# Crystals that contain oxygen: computed band gaps

The band gaps of 12 crystals that contain oxygen, calculated at the WC level with Elk, are listed in the table. The geometries used here were obtained from an earlier relaxation with r2SCAN. Mean atomic masses were obtained from the formulae rather than from the calculations.

```
crystal       structure  mean atomic mass (u)  band gap (eV)
Cd3HgO4           Pm-3m                  75.2            0.0
ZrO2           P4_2/nmc                  41.1            4.0
Ba2TaIrO6        P4/mmm                  74.4            0.0
Li2O       antifluorite                  10.0            4.9
SbO2           I4_1/amd                  51.3            0.0
LaTiSO2          P4/mmm                  50.2            0.0
SrO           rock salt                  51.8            3.2
Sr2TaAlO6         Fm-3m                  47.9            3.6
ZrO2           fluorite                  41.1            3.3
SbO2               C2/c                  51.3            2.3
LaTiTeO2         P4/mmm                  69.3            0.0
BaSrTi2O6        P4/mmm                  41.7            1.8
```

A close match in mean atomic mass between ZrO2 (P4_2/nmc) (41.1 u) and BaSrTi2O6 (41.7 u) is not reflected in the band gap, which amounts to 4.0 eV and 1.8 eV, respectively. A broad inverse correlation between mean atomic mass and band gap is observed, with a higher mean atomic mass mostly going together with a smaller band gap. One counterexample is found in SrO, whose mean atomic mass is higher than that of LaTiSO2 (51.8 u against 50.2 u) while its band gap is larger (3.2 eV against 0.0 eV). For the 3 crystals that contain titanium, the band gap averages 0.6 eV, against 2.4 eV for all other entries. The band gaps calculated with WC are expected to be smaller than those found in experiment.